Oxygen vacancies in crystals that contain oxygen, with calculated gap between filled and empty levels, outward shift of the neighbours and defect formation energy

Below are 16 oxygen vacancies in crystals that contain oxygen. For each, the table gives gap between filled and empty levels, outward shift of the neighbours and defect formation energy as calculated with r2SCAN in VASP.

| crystal | crystal structure | defect | gap between filled and empty levels (eV) | mean outward shift of neighbours (Å) | defect formation energy (eV) |
|---|---|---|---|---|---|
| NiO | P4_2/mmc | O vacancy, cell of 31 atoms | 0.000 | -0.11 | 4.02 |
| ZnPt3O6 | Cmmm | O vacancy (4-fold site), cell of 29 atoms | 0.000 | 0.02 | 3.13 |
| K3TaNb2O9 | Amm2 | O vacancy (site 4 of 5), cell of 29 atoms | 0.000 | 0.20 | 5.98 |
| Ta2CoO6 | P4_2/mnm | O vacancy (site 1 of 2), cell of 35 atoms | 0.000 | 0.08 | 6.08 |
| MgTiO3 | C2/m | O vacancy (3-fold site), cell of 29 atoms | 0.109 | 0.11 | 6.63 |
| MoPO5 | P4/n | O vacancy (1-fold site), cell of 27 atoms | 0.770 | 0.51 | 4.24 |
| YScTa2O8 | P2 | O vacancy (next to 1 Sc, 1 Ta and 1 Y), cell of 23 atoms | 1.172 | -0.03 | 7.19 |
| LaYO3 | P3m1 | O vacancy (3-fold site), cell of 29 atoms | 1.268 | 0.07 | 6.84 |
| YTaSi2O8 | I-4 | O vacancy (site 1 of 2), cell of 23 atoms | 1.541 | -0.13 | 6.07 |
| ZnCr2O4 | I4_1/amd | O vacancy, cell of 27 atoms | 1.714 | -0.10 | 5.28 |
| GeSnO4 | Pnc2 | O vacancy (next to 1 Ge and 2 Sn), cell of 23 atoms | 1.766 | -0.07 | 4.26 |
| Mg3Zn5O8 | Imm2 | O vacancy (site 4 of 4), cell of 31 atoms | 2.198 | -0.12 | 4.63 |
| ZnAl2O4 | spinel | O vacancy, cell of 27 atoms | 3.093 | -0.09 | 6.35 |
| YScSi2O7 | C2 | O vacancy (site 2 of 4), cell of 32 atoms | 3.219 | -0.19 | 6.49 |
| Si3SnO8 | Immm | O vacancy (site 2 of 3), cell of 35 atoms | 3.590 | -0.18 | 4.19 |
| KCaCO3F | P-6m2 | O vacancy, cell of 27 atoms | 3.765 | -0.22 | 4.76 |

For outward shift of the neighbours, the top value is 0.51 Å, for the O vacancy in MoPO5. The bottom value is -0.22 Å, for the O vacancy in KCaCO3F. There is a tendency here. Crystals with a larger gap between filled and empty levels usually have a smaller outward shift of the neighbours. The O vacancy in LaYO3 goes against this: its gap between filled and empty levels is larger than that of the O vacancy in NiO (1.268 eV against 0.000 eV), yet its outward shift of the neighbours is larger (0.07 Å against -0.11 Å). The O vacancy in ZnAl2O4 and the O vacancy in YTaSi2O8 also break the trend. The O vacancy in ZnAl2O4 has the larger gap between filled and empty levels (3.093 eV against 1.541 eV), but its outward shift of the neighbours of -0.09 Å is larger than the -0.13 Å of the O vacancy in YTaSi2O8. Neutral defects only. Atoms added or removed come from or go to the pure elements.